Results for films that contain phosphorus: surface energy and ionisation energy

Using VASP 6.6.1 with PBE, I obtained the surface energy and ionisation energy of 13 films that contain phosphorus, listed in the table below.

```
crystal           crystal structure    film  surface energy (J/m²)  ionisation energy (eV)
Al2Ga2AsP3(010)                  Cm   3.9 Å                  0.562                   5.795
Ga2AsP(11-20)                  P3m1   4.0 Å                  0.448                   5.622
AlGa4P5(010)                   Imm2   9.7 Å                  0.753                   5.447
AlGaSbP(11-20)                  R3m   4.2 Å                  0.384                   5.389
AlInAsP(11-20)                  R3m   8.2 Å                  0.517                   5.306
Ga5SbP4(100)                   Imm2   8.0 Å                  0.612                   5.152
Al4SbAs2P(11-20)                R3m   6.1 Å                  0.672                   5.115
B2SbP(11-20)                   P3m1   3.5 Å                  0.673                   5.109
Ga4As3P(11-20)                  R3m   6.0 Å                  0.628                   5.101
B3SbP2(11-20)                  P3m1   8.5 Å                  1.165                   4.929
In2SbP(11-20)                   R3m   6.7 Å                  0.409                   4.855
Ca4AsPI2(010)                  C2/m   8.7 Å                  0.646                   3.869
BaCd2P2(10-11)                P-3m1  10.3 Å                  0.352                   3.707
```

The surface energies show no clear dependence on the ionisation energies in this table. Of the crystals in the table, B3SbP2(11-20) has the highest surface energy (1.165 J/m²) and BaCd2P2(10-11) the lowest (0.352 J/m²). Although their ionisation energies are almost equal, at 4.929 eV for B3SbP2(11-20) and 4.855 eV for In2SbP(11-20), the surface energy differs clearly: 1.165 J/m² against 0.409 J/m².